Values of substitution energy and density of states near the Fermi level were computed with PBE in VASP 6.6.1 for 13 phosphorus-doped crystals. They are listed below.

| crystal | crystal structure | defect | substitution energy (eV) | DOS within 0.4 eV of the Fermi level (states/eV per atom) |
|---|---|---|---|---|
| Ti2CN | I4_1/amd | P-doped, cell of 32 atoms | 3.42 | 0.320 |
| Zr2AlN | P6_3/mmc | P-doped, cell of 32 atoms | 2.13 | 0.382 |
| AlB4Sb5 | R3m | P-doped, cell of 30 atoms | −0.62 | 0.135 |
| IrO2 | P4_2/mnm | P-doped, cell of 24 atoms | 2.15 | 0.482 |
| ZrTa6C7 | R-3m | P-doped, cell of 42 atoms | 1.41 | 0.311 |
| Nb2C | CdI2 type | P-doped, cell of 27 atoms | 1.03 | 0.513 |
| Cu3Se2S | Cmcm | P-doped, cell of 36 atoms | 0.34 | 0.375 |
| BaRu2As2 | I4/mmm | P-doped, cell of 25 atoms | −0.68 | 0.406 |
| SiGe2Pb | R3m | P-doped, cell of 28 atoms | 0.55 | 0.244 |
| CaNi2As2 | I4/mmm | P-doped, cell of 25 atoms | −0.50 | 0.535 |
| Ge | diamond | P-doped, cell of 32 atoms | 0.52 | 0.125 |
| WC | WC type | P-doped, +0.5% biaxial strain in the (0001) plane, cell of 36 atoms | 0.92 | 0.135 |
| Ta2PdSe3S3 | – | P-doped, sheet, cell of 27 atoms | 1.22 | 0.192 |

With 0.535 states/eV per atom, P-doped CaNi2As2 has the highest density of states near the Fermi level in the table, while P-doped Ge has the lowest, 0.125 states/eV per atom. The values show no clear connection between density of states near the Fermi level and substitution energy. The density of states near the Fermi level of P-doped Zr2AlN is 0.382 states/eV per atom and that of P-doped Cu3Se2S is 0.375 states/eV per atom, almost equal. Their substitution energies differ clearly, 2.13 eV against 0.34 eV.

The energies listed are for neutral defects, where atoms are exchanged with the pure elements.